## Maximum atomic spin moment and formation energy across crystals that contain manganese

For 12 crystals that contain manganese, the table gives the maximum atomic spin moment and formation energy as calculated with PBE in VASP.

```
crystal     structure  max. spin moment of an atom (μB)  formation energy (eV/atom)
Mn12Re12W5        R3m                               1.5                        0.08
Mn4Ru5Mo6    P4_2/mnm                               2.8                        0.05
MnFeCo3Ni3      P-4m2                               2.9                       −0.02
La2Mn5B2         R-3m                               2.5                       −0.05
MnFePd2         I-4m2                               3.8                       −0.05
MnNi2W3C        Fd-3m                               2.1                       −0.06
Cs2Mn3GeP4       C222                               3.3                       −0.37
Sc2Mn3Si     P6_3/mmc                               0.0                       −0.37
LaMnBiAs       I4/mmm                               3.2                       −0.64
Mn3SeO6           R-3                               4.0                       −1.19
Mn4O5            Cmcm                               4.4                       −1.48
MnGeO3            R-3                               4.4                       −1.56
```

The maximum atomic spin moment averages 4.3 μB among the 3 crystals that contain oxygen and 2.5 μB among the rest. Formation energy and maximum atomic spin moment mostly run opposite: a higher formation energy usually comes with a smaller maximum atomic spin moment. Compare MnFeCo3Ni3 and Sc2Mn3Si: the formation energy of MnFeCo3Ni3 is higher (−0.02 eV/atom against −0.37 eV/atom), but its maximum atomic spin moment is larger (2.9 μB against 0.0 μB).